Runs with LDA in FLEUR give the Fermi velocity and net spin moment per atom of 6 crystals of space group P4/mmm that contain nitrogen shown below. Structure relaxation precedes these calculations and uses PBEsol. Unlike the other values, the mean atomic mass follows directly from the formula.

```
crystal  mean atomic mass (u)  mean Fermi velocity (×10⁵ m/s)  net moment per atom (μB)
TiCrCN                  31.47                             3.2                      0.00
ZrCrCN                  42.31                             3.2                      0.46
NbCrN2                  43.23                             5.8                      0.54
HfCrCN                  64.13                             3.1                      0.46
TaCrN2                  65.24                             6.4                      0.54
DyYN2                   69.86                             0.4                      1.26
```

Of all entries, DyYN2 shows the lowest Fermi velocity, 0.4 ×10⁵ m/s, and TaCrN2 the highest Fermi velocity, 6.4 ×10⁵ m/s. In this set, Fermi velocities do not follow mean atomic masses in any clear way. Compare HfCrCN and TaCrN2. Their mean atomic masses nearly match at 64.13 u and 65.24 u, while their Fermi velocities stand clearly apart at 3.1 ×10⁵ m/s and 6.4 ×10⁵ m/s.

Whether every crystal listed can be made remains open, since calculations of this kind do not show it. Some exist only on paper.